Here we have 7 scandium-doped crystals that contain nitrogen. For each one, the distance to the site's neighbours and change in volume per atom were calculated with PBEsol in the unnamed plane-wave code.

| crystal | crystal structure | defect | mean distance to neighbours (Å) | change in volume (%) |
|---|---|---|---|---|
| GaAlN2 | P3m1 | Sc-doped, cell of 48 atoms | 2.0374 | 1.343 |
| MgGa2GeN4 | I-4 | Sc-doped, cell of 40 atoms | 2.0465 | 1.242 |
| Li5TiAs2N | P4/mmm | Sc-doped, cell of 36 atoms | 2.1017 | 2.802 |
| NbN | WC type | Sc-doped, cell of 36 atoms | 2.2516 | 0.072 |
| Zr5HfN6 | P-1 | Sc-doped, cell of 24 atoms | 2.2624 | -0.469 |
| Hf3InN4 | Pm-3m | Sc-doped, cell of 64 atoms | 2.2852 | -0.082 |
| Zr3CN | R-3 | Sc-doped, cell of 30 atoms | 2.2878 | -0.171 |

In the table, Sc-doped Li5TiAs2N has the largest change in volume per atom. That value is 2.802 %. At the other end sits Sc-doped Zr5HfN6, with -0.469 %. The distance to the site's neighbours and the change in volume per atom tend to go opposite ways. A larger distance to the site's neighbours usually comes with a smaller change in volume per atom. There can be exceptions. Not every pair follows this. For Sc-doped Li5TiAs2N, the distance to the site's neighbours is 2.1017 Å, above the 2.0374 Å of Sc-doped GaAlN2. But the change in volume per atom of Sc-doped Li5TiAs2N is 2.802 %, which is larger than the 1.343 % of Sc-doped GaAlN2.